For 20 point defects in crystals that contain sulfur, the distance to the site's neighbours and change in volume per atom given here were obtained from calculations with MACE-MPA-0+D3(BJ), performed in MACE.

| crystal | crystal structure | defect | mean distance to neighbours (Å) | change in volume (%) |
|---|---|---|---|---|
| Zn3CdSe2S2 | P3m1 | 16.7% In | 2.68 | 3.743 |
| InSbS | C2/m | Te-doped, cell of 36 atoms | 2.88 | 1.821 |
| WMoSeS3 | P3m1 | 8.33% P | 2.41 | -0.548 |
| HgS | P3_221 | P-doped, cell of 24 atoms | 2.43 | -1.866 |
| WMo3Se5S3 | P3m1 | Sb-doped, cell of 36 atoms | 2.73 | 1.258 |
| Ti2Sn2SeS7 | P3m1 | Ta-doped, cell of 36 atoms | 2.46 | -0.103 |
| ZnHgTeS | Pmm2 | Al-doped, cell of 32 atoms | 2.48 | 0.684 |
| PtSnS4 | C2/m | As-doped, cell of 36 atoms | 2.57 | -0.291 |
| HfSnS4 | P3m1 | 2.78% P | 2.53 | -0.299 |
| Ta3S5 | P1 | W-doped, cell of 32 atoms | 2.42 | -0.886 |
| NaY2CuS4 | Cmcm | 12.5% As | 2.39 | 1.879 |
| GeSnS4 | P3m1 | In-doped, cell of 24 atoms | 2.59 | -0.330 |
| W4TeS7 | P3m1 | 25% Bi | 2.69 | 4.935 |
| ZnCd2Te2S | P3m1 | V-doped, cell of 24 atoms | 2.67 | 0.054 |
| MoSeS | P-3m1 | 12.5% N, −3% biaxial strain in the (0001) plane | 2.00 | -0.160 |
| Al8Se7S | P3m1 | As-doped, cell of 64 atoms | 2.39 | 0.516 |
| Ga4SeS3 | P3m1 | C-doped, cell of 32 atoms | 1.98 | -4.898 |
| Zr2TiVS8 | P-3m1 | Cl-doped, cell of 36 atoms | 2.59 | 1.689 |
| PtS2 | CdI2 type | Si-doped, cell of 27 atoms | 2.31 | -3.527 |
| Sn2SeS3 | P3m1 | Te-doped, cell of 36 atoms | 2.86 | 1.926 |

The largest distance to the site's neighbours in the table belongs to Te-doped InSbS, with 2.88 Å. The smallest distance to the site's neighbours is that of C-doped Ga4SeS3, with 1.98 Å. Crystals with a larger distance to the site's neighbours generally have a larger change in volume per atom as well, although the relation is not strict. In-doped GeSnS4 and NaY2CuS4 with 12.5% As do not follow the tendency. The distance to the site's neighbours is 2.59 Å for In-doped GeSnS4 and 2.39 Å for NaY2CuS4 with 12.5% As, so larger for In-doped GeSnS4, while the change in volume per atom of In-doped GeSnS4 (-0.330 %) is smaller than that of NaY2CuS4 with 12.5% As (1.879 %). For MoSeS with 12.5% N the distance to the site's neighbours is 2.00 Å and for C-doped Ga4SeS3 it is 1.98 Å, almost the same value, while the change in volume per atom amounts to -0.160 % for the former and -4.898 % for the latter.